Results for crystals that contain antimony: minimum direct gap and effective electron mass

With SIESTA 5.4.2, the minimum direct gap and effective electron mass were computed at the LDA level for 10 crystals that contain antimony, which are collected in the following table. These calculations were performed on structures that had already been relaxed at the PBE+D3(BJ) level.

| crystal | minimum direct gap (eV) | electron mass (mₑ) |
|---|---|---|
| Sb4Se3SI4 (Pm) | 1.29 | 0.301 |
| Al2SbPO8 (P222) | 2.84 | 0.690 |
| SbSI (Pnma) | 1.50 | 0.300 |
| Nb2PbSb2O9 (I4/mmm) | 2.03 | 0.451 |
| ScSbTeSe2 (R3m) | 0.68 | 0.577 |
| TaSbF8 (P2/m) | 2.51 | 1.075 |
| TaSbBr8 (P2/m) | 0.40 | 0.483 |
| TaSbCl8 (P2/m) | 0.66 | 0.612 |
| AgSbO2 (P4mm) | 0.90 | 0.701 |
| Sb2Se3 (Pnma) | 0.81 | 0.164 |

In this table, the minimum direct gap does not follow the effective electron mass in any clear way.

Calculations of this kind do not show whether all of these crystals can be made. Some of them exist only on paper.